Computed transverse speed of sound, density and elastic constant C12 for crystals that contain silicon

For 10 crystals that contain silicon, the transverse speed of sound, density and elastic constant C12 given below were obtained from MACE-MPA-0 calculations carried out in MACE.

| crystal | structure | transverse speed of sound (km/s) | density (g/cm³) | C12 (GPa) |
|---|---|---|---|---|
| TiSiO4 | F-43m | 3.796 | 1.855 | 94 |
| TiSi4C5 | R3m | 5.913 | 3.288 | 133 |
| Ti3Co3Si2Ge | P-62m | 3.494 | 6.241 | 120 |
| TiNbSiGeO8 | I-4m2 | 3.941 | 4.708 | 87 |
| Hf4WSi5 | R-3m | 2.202 | 9.442 | 71 |
| LaSi6 | P4/nbm | 2.568 | 4.005 | 81 |
| Hf3Si3N8 | R-3m | 4.193 | 7.925 | 149 |
| V4GaNi4Si3 | P-43m | 3.139 | 5.947 | 121 |
| ZnSiP2 | P-4m2 | 3.472 | 3.292 | 50 |
| HgSiSbN | P3m1 | 1.292 | 6.903 | 47 |

A higher elastic constant C12 is, for most entries, accompanied by a higher transverse speed of sound. V4GaNi4Si3 and TiNbSiGeO8 run counter to this tendency. With 121 GPa, V4GaNi4Si3 has a higher elastic constant C12 than TiNbSiGeO8 with 87 GPa, but a lower transverse speed of sound: 3.139 km/s compared with 3.941 km/s. The elastic constant C12 ranges from 47 GPa for HgSiSbN to 149 GPa for Hf3Si3N8.